Sheets that contain arsenic compared by mean nearest-neighbour distance and band gap

The table below lists the mean nearest-neighbour distance and band gap of 15 sheets that contain arsenic, calculated with PBE in VASP 6.6.1.

| crystal | mean nearest-neighbour distance (Å) | band gap (eV) |
|---|---|---|
| Mn2AsPS6 | 2.2033 | 0.16 |
| As4Se3SO2 | 2.2258 | 0.74 |
| GaAs | 2.3689 | 0.00 |
| Si4Pb2As3P3 | 2.3903 | 0.84 |
| VAsCl | 2.4508 | 0.00 |
| InAsS4 | 2.4545 | 0.00 |
| VAsBr | 2.5212 | 0.00 |
| VAsI | 2.5884 | 0.00 |
| SbAs3P3I3 | 2.5904 | 0.00 |
| Sb2As2P3I3 | 2.6344 | 0.35 |
| Cd2AsCl | 2.6431 | 0.00 |
| SbAsI3Br3 | 2.6593 | 2.56 |
| GaAsTeSe2 | 2.6737 | 0.23 |
| Sb3AsP3I3 | 2.6801 | 0.59 |
| As2Te3 | 2.7353 | 0.58 |

There is no evident trend linking band gap to mean nearest-neighbour distance in the data below. Similar mean nearest-neighbour distance does not guarantee similar band gap: Cd2AsCl (2.6431 Å, 0.00 eV) and SbAsI3Br3 (2.6593 Å, 2.56 eV) are a case in point.